Formation energy, band gap, density and volume per atom of crystals that contain sulfur

For 9 crystals that contain sulfur, the formation energy, band gap, density and volume per atom were calculated with PBE. The calculations were done in GPAW 26.7.0. The table shows the results.

| crystal | formation energy (eV/atom) | band gap (eV) | density (g/cm³) | volume per atom (Å³) |
|---|---|---|---|---|
| Zn4Hg4Te3SeS4 (P3m1) | -0.3860 | 0.0 | 6.281 | 27.33 |
| GeSnS2 (R-3m) | -0.3050 | 0.0 | 4.741 | 22.37 |
| Sn4Te2SeS5 (Cm) | -0.2864 | 0.0 | 4.903 | 27.36 |
| GaCuS2 (P3m1) | -0.4893 | 0.0 | 4.154 | 19.73 |
| MnHgSeS (P3m1) | -0.2963 | 0.0 | 5.773 | 26.36 |
| Ga4Tl4TeSe6S (Amm2) | -0.5391 | 0.6 | 6.439 | 27.88 |
| K2SnAs2S6 (P-3) | -0.6182 | 1.0 | 3.044 | 26.74 |
| NaCuH2S2 (Pccm) | -0.3741 | 1.6 | 2.471 | 17.10 |
| BaS (zinc blende) | -1.8816 | 2.8 | 3.204 | 43.89 |

The formation energy and the band gap seem to move in opposite directions. There may be exceptions to this. Comparing NaCuH2S2 and GaCuS2 shows an exception. The formation energy is higher for NaCuH2S2 (-0.3741 eV/atom) than for GaCuS2 (-0.4893 eV/atom). The band gap, however, is larger for NaCuH2S2 (1.6 eV) than for GaCuS2 (0.0 eV).

The calculated volumes come from PBE. They are usually slightly larger than measured. The densities are therefore slightly low.